Calculations with r2SCAN in VASP were carried out for 20 crystals of three elements, and the resulting formation energy, volume per atom and effective hole mass are collected below. The mean atomic mass is not a result of the calculations but follows from the formula.

```
crystal      structure  formation energy (eV/atom)  volume per atom (Å³)  hole mass (mₑ)  mean atomic mass (u)
Ca2PbO4           Pbam                       -2.40                 13.91            1.82                 50.19
Ga3As2P         Cmc2_1                       -0.47                 21.85            0.19                 65.00
CsBaI3            Cmcm                       -2.10                 52.98            1.38                130.19
GaCuS2           I-42d                       -0.72                 18.59            0.46                 49.35
Ga2HgSe4           I-4                       -0.60                 26.16            0.29                 93.70
AlInP2              Cm                       -0.54                 22.93            0.37                 50.94
LaSc3S6           Imm2                       -2.16                 22.44            0.63                 46.61
Nb2Pb3O8            C2                       -2.18                 16.23            1.20                 71.95
CdZnS2           P-4m2                       -0.87                 22.39            0.38                 60.48
In5As3P2          Imm2                       -0.38                 27.40            0.09                 86.08
In7As2P5            C2                       -0.37                 26.50            0.13                 79.18
Sc4InN5           Immm                       -1.74                 11.72            0.48                 36.47
VFeP      half-Heusler                       -0.65                 12.44            0.97                 45.92
Cu5Au3O4            C2                       -0.33                 14.58            0.42                 81.05
Ga7As3P4           R3m                       -0.48                 21.28            0.22                 59.77
AlAuS2            R-3m                       -0.87                 19.33            0.62                 72.02
Ca5TeSe4          I4/m                       -2.22                 27.53            0.42                 64.39
TlAgTe            Pnma                       -0.26                 28.49            0.57                146.62
SiCO4             P321                       -1.78                 11.29            1.63                 17.35
ScAlO3            Imma                       -3.54                  9.49            1.31                 23.99
```

Values of the effective hole mass range from 0.09 mₑ for In5As3P2 to 1.82 mₑ for Ca2PbO4. The effective hole mass and the formation energy tend to move in opposite directions, a larger effective hole mass usually being accompanied by a lower formation energy. One departure from this is found for TlAgTe compared with Ga2HgSe4. The effective hole mass is larger for TlAgTe (0.57 mₑ against 0.29 mₑ), but the formation energy is higher (-0.26 eV/atom against -0.60 eV/atom). Averaged over the 5 crystals that contain oxygen, the effective hole mass is 1.28 mₑ. For the remaining crystals the average is 0.48 mₑ.